**Computed ionisation energy, minimum direct gap and mean nearest-neighbour distance of selected films that contain nitrogen**

Calculations with PBEsol in VASP 6.6.1 supplied the ionisation energy, minimum direct gap and mean nearest-neighbour distance shown below for 10 films that contain nitrogen.

```
crystal           crystal structure    film  ionisation energy (eV)  minimum direct gap (eV)  mean nearest-neighbour distance (Å)
GaIn2AsN2(11-20)               P3m1   5.4 Å                   4.770                     0.52                                 2.10
Al3AsPN(010)                   Imm2   7.4 Å                   4.735                     0.66                                 2.12
ScGaN2(001)                   Fd-3m   4.4 Å                   4.212                     1.91                                 2.11
Sr2CN2Cl2(010)                 C2/m   6.3 Å                   4.655                     3.12                                 2.07
ScAlN2(010)                      Cm  10.2 Å                   3.992                     2.00                                 1.91
P3N5(100)                      Imm2   5.2 Å                   5.659                     1.49                                 1.57
BN(11-20)                  wurtzite   5.1 Å                   6.615                     3.84                                 1.46
SiN2(001)                      Pa-3   4.4 Å                   5.725                     2.92                                 1.58
GaB2N3(100)                    Imm2   8.2 Å                   5.859                     2.46                                 1.58
Sc3In2N5(010)                  Immm   6.8 Å                   4.035                     1.21                                 2.22
```

No crystal in the table exceeds the ionisation energy of BN(11-20), which is 6.615 eV, and none falls below that of ScAlN2(010), which is 3.992 eV. There is a general tendency for the mean nearest-neighbour distance to be smaller in crystals with a higher ionisation energy. Compared with ScAlN2(010), Al3AsPN(010) has the higher ionisation energy (4.735 eV against 3.992 eV) and yet the larger mean nearest-neighbour distance (2.12 Å against 1.91 Å). Averaged over the 3 crystals that contain scandium, the ionisation energy is 4.080 eV. The remaining crystals average 5.431 eV.